**Defect formation energy and maximum shift of a host atom in a set of point defects in crystals that contain niobium**

For 8 point defects in crystals that contain niobium, the defect formation energy and maximum shift of a host atom given below were calculated with PBEsol using the unnamed code.

| crystal | crystal structure | defect | defect formation energy (eV) | max. shift of a host atom (Å) |
|---|---|---|---|---|
| La3NbO7 | Cmcm | Nb vacancy, cell of 43 atoms | 17.1 | 0.386 |
| K2TaNbO6 | Cm | O vacancy (site 4 of 4), cell of 29 atoms | 5.7 | 0.148 |
| Ti3NbSi3Ge | Pm | Si vacancy (site 2 of 3), cell of 31 atoms | 2.4 | 0.109 |
| Ba2NbGaO6 | P4/mmm | Ba vacancy, cell of 29 atoms | 8.8 | 0.105 |
| NbMoN2 | P-6m2 | Nb vacancy, cell of 35 atoms | 1.4 | 0.093 |
| Ta2Nb4C3 | Cm | Nb vacancy (site 1 of 4), cell of 26 atoms | 5.0 | 0.077 |
| TiNbAl12W2 | Pmmm | Ti-on-Al antisite (site 4 of 6), cell of 32 atoms | 0.5 | 0.075 |
| TaNb3Al12 | P2/m | Ta-on-Al antisite (site 3 of 6), cell of 32 atoms | 1.8 | 0.058 |

Crystals with a larger maximum shift of a host atom mostly have a higher defect formation energy as well. For the O vacancy in K2TaNbO6 and the Ba vacancy in Ba2NbGaO6, the maximum shift of a host atom is 0.148 Å and 0.105 Å, and the defect formation energy is 5.7 eV and 8.8 eV. Here the crystal with the larger maximum shift of a host atom has the lower defect formation energy, against the tendency. The maximum shift of a host atom ranges from 0.058 Å for the Ta-on-Al antisite in TaNb3Al12 to 0.386 Å for the Nb vacancy in La3NbO7. A mean maximum shift of a host atom of 0.213 Å holds for the 3 crystals that contain oxygen, against 0.082 Å for the rest.